### Density, mean nearest-neighbour distance and bulk modulus across crystals of space group P6_3/mmc

The table below collects the density, mean nearest-neighbour distance and bulk modulus for 15 crystals of space group P6_3/mmc, computed with PBE in GPAW. Mean atomic mass is different: there is no calculation behind it, just the chemical formula. Measured volumes are usually a little smaller than those from PBE, so its densities are slightly too low.

| crystal | density (g/cm³) | mean atomic mass (u) | mean nearest-neighbour distance (Å) | bulk modulus (GPa) |
|---|---|---|---|---|
| BaIn2As2 | 5.5 | 103 | 2.88 | 41.8 |
| Na2Se | 2.9 | 42 | 2.97 | 24.5 |
| Li3As | 2.4 | 24 | 2.56 | 35.6 |
| CdSe | 5.6 | 96 | 2.67 | 47.0 |
| Hf2SN2 | 9.6 | 83 | 2.26 | 170.4 |
| Al | 2.7 | 27 | 2.85 | 77.5 |
| AlInTe3 | 5.4 | 105 | 2.81 | 42.7 |
| K3As | 2.1 | 48 | 3.39 | 13.3 |
| Li9Ge4 | 2.8 | 27 | 2.60 | 34.1 |
| NaNbSe2 | 5.5 | 68 | 2.71 | 63.1 |
| NaBr | 2.6 | 51 | 2.92 | 15.4 |
| Na3Sb | 2.7 | 48 | 3.13 | 19.5 |
| TaGe | 9.4 | 127 | 2.56 | 114.5 |
| SrIn2As2 | 5.3 | 93 | 2.83 | 44.2 |
| BaAgBi | 7.3 | 151 | 3.18 | 34.0 |

Broadly, crystals with a larger mean nearest-neighbour distance have a lower bulk modulus, though not every pair follows this. Take Al and Li3As, though. The mean nearest-neighbour distance of Al is larger, 2.85 Å to 2.56 Å, but its bulk modulus, at 77.5 GPa, is higher than the 35.6 GPa of Li3As.